Point defects in crystals that contain potassium: maximum atomic spin moment and gap between filled and empty levels

This table brings together 8 point defects in crystals that contain potassium and reports their maximum atomic spin moment and gap between filled and empty levels, which we compute with PBEsol in SIESTA 5.4.2. All calculations start from structures that PBE had already relaxed.

```
crystal,crystal structure,defect,max. spin moment of an atom (μB),gap between filled and empty levels (eV)
K2GeAs2,Ibam,"Sn-doped, cell of 30 atoms",0.5,0.28
KCl,rock salt,"K vacancy, cell of 31 atoms",0.1,0.00
KInBr2,P-3m1,"Br interstitial, cell of 37 atoms",0.1,0.00
K6Si2O7,P2_1/c,"K vacancy (site 1 of 3), cell of 29 atoms",0.1,0.00
KCrP2S7,C2,"S interstitial, cell of 34 atoms",2.8,1.02
KNiF3,cubic perovskite,"Au-doped, cell of 30 atoms",1.5,0.04
K2PdC2,P-3m1,"C vacancy, cell of 29 atoms",1.3,0.70
KBe2BO3F2,R32,"K vacancy, cell of 35 atoms",0.1,0.00
```

A larger maximum atomic spin moment usually goes with a larger gap between filled and empty levels, although the trend is not strict. One exception involves Au-doped KNiF3 and Sn-doped K2GeAs2. Although Au-doped KNiF3 has the larger maximum atomic spin moment, with 1.5 μB against 0.5 μB, its gap between filled and empty levels of 0.04 eV is smaller than that of Sn-doped K2GeAs2, 0.28 eV.